For 7 crystals with the Heusler structure I have computed the volume per atom, Poisson's ratio and minimum optical phonon frequency with HSE06, using the unnamed code. The results are collected in the table below.

| crystal | volume per atom (Å³) | Poisson's ratio | min. optical phonon at Γ (cm⁻¹) |
|---|---|---|---|
| Al2CuIr | 13.372 | 0.36 | 118.3 |
| Al2NiAg | 13.929 | 0.35 | 112.0 |
| MgScCu2 | 16.489 | 0.30 | 92.1 |
| Al2NiCu | 12.391 | 0.30 | 138.8 |
| Ta2IrW | 16.305 | 0.30 | 141.2 |
| V2FeW | 12.907 | 0.28 | 239.4 |
| Al2CoNi | 11.904 | 0.23 | 214.6 |

No crystal in the table exceeds Al2CuIr in Poisson's ratio (0.36), and none falls below Al2CoNi (0.23). On the whole, crystals with a higher Poisson's ratio have a lower minimum optical phonon frequency, although there are exceptions. Consider Al2CuIr and MgScCu2. The Poisson's ratio is 0.36 for Al2CuIr and 0.30 for MgScCu2, so Al2CuIr has the higher Poisson's ratio. Its minimum optical phonon frequency, however, is higher: 118.3 cm⁻¹, as against 92.1 cm⁻¹.